The table below lists the gap between filled and empty levels and defect formation energy of 7 bromine interstitials, all calculated with PBE in Quantum ESPRESSO.

| crystal | crystal structure | defect | gap between filled and empty levels (eV) | defect formation energy (eV) |
|---|---|---|---|---|
| CsAlBr4 | Pnma | Br interstitial, cell of 25 atoms | 0.7 | 0.711 |
| KNaBr2F8 | I422 | Br interstitial, cell of 25 atoms | 0.6 | 1.396 |
| CsBr | I4/mmm | Br interstitial, −1.5% biaxial strain in the (001) plane, cell of 33 atoms | 0.1 | 1.194 |
| AgBr | rock salt | Br interstitial, cell of 33 atoms | 0.0 | 1.835 |
| K3BrCl2 | P-6m2 | Br interstitial, cell of 25 atoms | 0.0 | 0.961 |
| Bi4BrCl3O4 | Amm2 | Br interstitial, cell of 25 atoms | 0.0 | 1.969 |
| KInBr2 | P-3m1 | Br interstitial, cell of 37 atoms | 0.0 | 0.416 |

For these crystals, the gap between filled and empty levels and the defect formation energy appear to vary independently of each other. If we take only the 3 crystals that contain potassium, we find a mean defect formation energy of 0.924 eV, compared with 1.427 eV for all others. No crystal in the table exceeds the Br interstitial in Bi4BrCl3O4 in defect formation energy (1.969 eV), and none falls below the Br interstitial in KInBr2 (0.416 eV).